# Mean nearest-neighbour distance and formation energy computed for crystals that contain oxygen

This table contains calculated values of the mean nearest-neighbour distance and formation energy for 12 crystals that contain oxygen. The calculations were made with PBE in CP2K.

```json
[
  {"crystal": "HfNb2Pb3O9", "structure": "Cmmm", "mean nearest-neighbour distance (Å)": 2.21, "formation energy (eV/atom)": -2.15},
  {"crystal": "Sr2ScNbO6", "structure": "I4/m", "mean nearest-neighbour distance (Å)": 2.14, "formation energy (eV/atom)": -3.13},
  {"crystal": "LaTiNO2", "structure": "I2_12_12_1", "mean nearest-neighbour distance (Å)": 2.09, "formation energy (eV/atom)": -2.69},
  {"crystal": "Lu2GaInO6", "structure": "P-6m2", "mean nearest-neighbour distance (Å)": 2.08, "formation energy (eV/atom)": -2.56},
  {"crystal": "ZrTiPb2O6", "structure": "Amm2", "mean nearest-neighbour distance (Å)": 2.03, "formation energy (eV/atom)": -2.36},
  {"crystal": "MgO", "structure": "Pm-3n", "mean nearest-neighbour distance (Å)": 2.01, "formation energy (eV/atom)": -2.44},
  {"crystal": "NaNbO3", "structure": "R-3", "mean nearest-neighbour distance (Å)": 2.01, "formation energy (eV/atom)": -2.50},
  {"crystal": "PbTiO3", "structure": "Amm2", "mean nearest-neighbour distance (Å)": 1.99, "formation energy (eV/atom)": -2.30},
  {"crystal": "TiGaO3", "structure": "R3c", "mean nearest-neighbour distance (Å)": 1.97, "formation energy (eV/atom)": -2.23},
  {"crystal": "LiAlO2", "structure": "P4_12_12", "mean nearest-neighbour distance (Å)": 1.82, "formation energy (eV/atom)": -2.73},
  {"crystal": "ZrHfSi2O8", "structure": "I-4", "mean nearest-neighbour distance (Å)": 1.75, "formation energy (eV/atom)": -3.05},
  {"crystal": "TiSiN2O", "structure": "Cc", "mean nearest-neighbour distance (Å)": 1.72, "formation energy (eV/atom)": -1.70}
]
```

No systematic connection between the mean nearest-neighbour distance and the formation energy can be made out from the values listed. The mean nearest-neighbour distance ranges from 1.72 Å for TiSiN2O to 2.21 Å for HfNb2Pb3O9.